For 6 crystals that contain nitrogen, the band gaps were calculated with GLLB-SC, using GPAW. The results are gathered in the table below. The crystal structures were relaxed beforehand with r2SCAN+rVV10, a different method from the one used for these values. We should keep in mind that the mean atomic mass is taken from the formula. It is not a calculated result.

| crystal | mean atomic mass (u) | band gap (eV) |
|---|---|---|
| Al3B4N7 (Cm) | 15.87 | 5.4 |
| AlN (P6_3/mmc) | 20.49 | 4.2 |
| BN (P-6m2) | 12.41 | 7.3 |
| BN (P6_3/mmc) | 12.41 | 6.4 |
| AlBN2 (Amm2) | 16.45 | 5.6 |
| AlB2N3 (C2/m) | 15.10 | 5.3 |

There is a tendency in the table for the band gap to be smaller where the mean atomic mass is higher. An exception is AlBN2. Its mean atomic mass (16.45 u) is higher than that of AlB2N3 (15.10 u), while its band gap (5.6 eV) is larger than that of AlB2N3 (5.3 eV). Of all the crystals listed, BN (P-6m2) has the largest band gap, at 7.3 eV. The smallest band gap belongs to AlN, at 4.2 eV.